For 9 crystals that contain gallium I calculated the Debye temperature, elastic constant C13 and density with r2SCAN, running the calculations in the unnamed code. The table lists the results.

\begin{tabular}{lrrr}
\hline
crystal & elastic Debye temperature (K) & C13 (GPa) & density (g/cm³) \\
\hline
Ga2CdS4 (I-4) & 283.42 & 36.8 & 3.946 \\
Sc2AlGaO6 (R3) & 693.52 & 109.5 & 4.603 \\
AlGaIn2Se6 (P-6m2) & 240.76 & 37.5 & 5.403 \\
Ga3CuAs2Se2 (P-4m2) & 314.44 & 53.4 & 5.404 \\
GaInAs2 (P-4m2) & 289.88 & 47.7 & 5.438 \\
AlGaIn4N6 (P3m1) & 447.41 & 100.1 & 6.326 \\
GaIn5N6 (P31m) & 414.17 & 93.8 & 6.805 \\
LaGa3Rh (I4mm) & 255.16 & 81.4 & 7.582 \\
LuGaO3 (R3c) & 437.73 & 91.9 & 8.713 \\
\hline
\end{tabular}

Most crystals with a higher Debye temperature also come out with a higher elastic constant C13. Against this tendency, the elastic constant C13 of GaInAs2 (47.7 GPa) is lower than that of LaGa3Rh (81.4 GPa), although GaInAs2 has a higher Debye temperature (289.88 K against 255.16 K). Of all the crystals here, Sc2AlGaO6 has the highest elastic constant C13 (109.5 GPa) and Ga2CdS4 the lowest elastic constant C13 (36.8 GPa).

Some of the crystals in this data set exist only on paper, and calculations like these do not show which of them can be made.